Distance to the site's neighbours and change in volume per atom of point defects in crystals that contain nitrogen

For 13 point defects in crystals that contain nitrogen, we calculated the distance to the site's neighbours and change in volume per atom with SevenNet-l3i5 in SevenNet, and the results are gathered in the table below.

| crystal | crystal structure | defect | mean distance to neighbours (Å) | change in volume (%) |
|---|---|---|---|---|
| HfN | rock salt | 12.5% S | 2.4238 | 5.263 |
| Cu3NF3 | Pm-3m | Si-doped, cell of 28 atoms | 2.2644 | 3.854 |
| AlGaPN | P3m1 | 11.1% Pb | 2.5826 | 2.854 |
| TaVN2 | P-6 | 16.7% Sb | 2.3314 | 2.358 |
| Al3GaIn2N6 | P31m | Ge-doped, cell of 36 atoms | 1.9670 | 0.563 |
| Sc3In2N5 | C2/m | C-doped, cell of 30 atoms | 2.3011 | 0.367 |
| ZrHfN2 | P-6m2 | Na-doped, cell of 36 atoms | 2.3627 | 0.198 |
| HfNb5N6 | P-6m2 | 5.56% O | 2.3113 | 0.178 |
| HfTi2NbN4 | C2/m | 16.7% Zr | 2.2432 | 0.155 |
| HfGe5N8 | I-4 | Al-doped, cell of 28 atoms | 1.9259 | 0.154 |
| BN | I-4m2 | O-doped, −2% biaxial strain in the (001) plane, cell of 32 atoms | 1.6554 | -0.105 |
| Zr3Hf2NbN6 | P3m1 | Ta-doped, cell of 48 atoms | 2.2068 | -0.193 |
| TaNb7N8 | Pmm2 | 7.14% V | 2.1779 | -0.713 |

There is a general tendency for the distance to the site's neighbours to be larger in crystals whose change in volume per atom is larger. Compare Si-doped Cu3NF3 with Na-doped ZrHfN2. Although the change in volume per atom of Si-doped Cu3NF3 (3.854 %) is larger than that of Na-doped ZrHfN2 (0.198 %), the distance to the site's neighbours of Si-doped Cu3NF3 (2.2644 Å) is smaller than that of Na-doped ZrHfN2 (2.3627 Å). A similar case involves Ge-doped Al3GaIn2N6 and HfNb5N6 with 5.56% O. Comparing the two, Ge-doped Al3GaIn2N6 has the larger change in volume per atom at 0.563 %, whereas HfNb5N6 with 5.56% O has 0.178 %. Even so, the distance to the site's neighbours of Ge-doped Al3GaIn2N6 is smaller than that of HfNb5N6 with 5.56% O, 1.9670 Å against 2.3113 Å. The distance to the site's neighbours ranges from 1.6554 Å for O-doped BN up to 2.5826 Å for AlGaPN with 11.1% Pb.